**Data set of shear modulus, longitudinal speed of sound and density for crystals of two elements**

Each row of the table is one of 11 crystals of two elements, and the columns give the shear modulus, longitudinal speed of sound and density. All values come from calculations with PET-OMat-S, run in UPET 0.3.1.

```json
[
  {"crystal": "LuBi", "structure": "rock salt", "shear modulus (GPa)": 25.89, "longitudinal speed of sound (km/s)": 2.848, "density (g/cm³)": 10.474},
  {"crystal": "FeCo3", "structure": "Cu3Au type", "shear modulus (GPa)": 76.07, "longitudinal speed of sound (km/s)": 5.705, "density (g/cm³)": 8.731},
  {"crystal": "Mn3Fe5", "structure": "Cmm2", "shear modulus (GPa)": 73.17, "longitudinal speed of sound (km/s)": 5.591, "density (g/cm³)": 8.182},
  {"crystal": "Nb2Cu", "structure": "P4/mmm", "shear modulus (GPa)": 29.74, "longitudinal speed of sound (km/s)": 4.940, "density (g/cm³)": 7.551},
  {"crystal": "Te5Se3", "structure": "I4/mmm", "shear modulus (GPa)": 13.35, "longitudinal speed of sound (km/s)": 3.480, "density (g/cm³)": 6.289},
  {"crystal": "CdS", "structure": "rock salt", "shear modulus (GPa)": 32.66, "longitudinal speed of sound (km/s)": 4.362, "density (g/cm³)": 5.753},
  {"crystal": "GeSe", "structure": "rock salt", "shear modulus (GPa)": 31.67, "longitudinal speed of sound (km/s)": 4.052, "density (g/cm³)": 5.522},
  {"crystal": "CuBr", "structure": "zinc blende", "shear modulus (GPa)": 12.45, "longitudinal speed of sound (km/s)": 3.460, "density (g/cm³)": 5.138},
  {"crystal": "Mg3Bi", "structure": "Cu3Au type", "shear modulus (GPa)": 7.66, "longitudinal speed of sound (km/s)": 3.117, "density (g/cm³)": 4.722},
  {"crystal": "Li4Pt", "structure": "Im-3m", "shear modulus (GPa)": 14.66, "longitudinal speed of sound (km/s)": 3.726, "density (g/cm³)": 3.772},
  {"crystal": "Sr7Mg", "structure": "P-6m2", "shear modulus (GPa)": 4.75, "longitudinal speed of sound (km/s)": 2.636, "density (g/cm³)": 2.647}
]
```

- The highest density in the table belongs to LuBi, at 10.474 g/cm³. The lowest belongs to Sr7Mg, at 2.647 g/cm³.
- Looking at the density and the shear modulus side by side, the two tend to rise together.
- LuBi and CdS go against this tendency. The density of LuBi (10.474 g/cm³) is higher than that of CdS (5.753 g/cm³), yet its shear modulus (25.89 GPa) is lower than the shear modulus of CdS (32.66 GPa).
- A further exception is Te5Se3 compared with GeSe: Te5Se3 has the higher density (6.289 g/cm³ against 5.522 g/cm³), yet its shear modulus of 13.35 GPa is lower than the 31.67 GPa found for GeSe.